The table below gives the density, volume per atom and maximum zone-centre phonon frequency without LO shift of 11 crystals of space group I-42m, all calculated with r2SCAN in the unnamed code.

```json
[
  {"crystal": "SrZrAl2O6", "density (g/cm³)": 5.4, "volume per atom (Å³)": 10.138, "max. phonon at Γ, no LO shift (cm⁻¹)": 769},
  {"crystal": "Na3BiO4", "density (g/cm³)": 4.2, "volume per atom (Å³)": 16.837, "max. phonon at Γ, no LO shift (cm⁻¹)": 632},
  {"crystal": "BaNa2SiSe4", "density (g/cm³)": 3.9, "volume per atom (Å³)": 28.136, "max. phonon at Γ, no LO shift (cm⁻¹)": 407},
  {"crystal": "ZnCu2PbS4", "density (g/cm³)": 5.3, "volume per atom (Å³)": 20.645, "max. phonon at Γ, no LO shift (cm⁻¹)": 315},
  {"crystal": "Mg2GaAgTe4", "density (g/cm³)": 4.7, "volume per atom (Å³)": 32.260, "max. phonon at Γ, no LO shift (cm⁻¹)": 259},
  {"crystal": "Cu2HgGeTe4", "density (g/cm³)": 6.6, "volume per atom (Å³)": 28.680, "max. phonon at Γ, no LO shift (cm⁻¹)": 221},
  {"crystal": "Zn2GaAgTe4", "density (g/cm³)": 5.7, "volume per atom (Å³)": 29.598, "max. phonon at Γ, no LO shift (cm⁻¹)": 205},
  {"crystal": "Mn2GaAgTe4", "density (g/cm³)": 5.3, "volume per atom (Å³)": 31.323, "max. phonon at Γ, no LO shift (cm⁻¹)": 197},
  {"crystal": "GaAgHg2Te4", "density (g/cm³)": 6.8, "volume per atom (Å³)": 33.047, "max. phonon at Γ, no LO shift (cm⁻¹)": 192},
  {"crystal": "Cu2HgSnTe4", "density (g/cm³)": 6.6, "volume per atom (Å³)": 30.270, "max. phonon at Γ, no LO shift (cm⁻¹)": 187},
  {"crystal": "Cu2HgPbTe4", "density (g/cm³)": 7.0, "volume per atom (Å³)": 31.151, "max. phonon at Γ, no LO shift (cm⁻¹)": 162}
]
```

SrZrAl2O6 has the highest maximum zone-centre phonon frequency without LO shift in the table (769 cm⁻¹). The lowest maximum zone-centre phonon frequency without LO shift belongs to Cu2HgPbTe4 (162 cm⁻¹). In most cases, the crystal with the larger volume per atom has the lower maximum zone-centre phonon frequency without LO shift. Compare Mg2GaAgTe4 with Cu2HgSnTe4: volume per atom 32.260 Å³ against 30.270 Å³, maximum zone-centre phonon frequency without LO shift 259 cm⁻¹ against 187 cm⁻¹. The volume per atom of Mg2GaAgTe4 is larger, and still its maximum zone-centre phonon frequency without LO shift is higher. Likewise, the volume per atom of GaAgHg2Te4 is larger than that of Cu2HgPbTe4 (33.047 Å³ and 31.151 Å³), yet its maximum zone-centre phonon frequency without LO shift is higher, with 192 cm⁻¹ for GaAgHg2Te4 and 162 cm⁻¹ for Cu2HgPbTe4.

Some of these crystals exist only on paper, and calculations like these do not tell whether all of them can be made.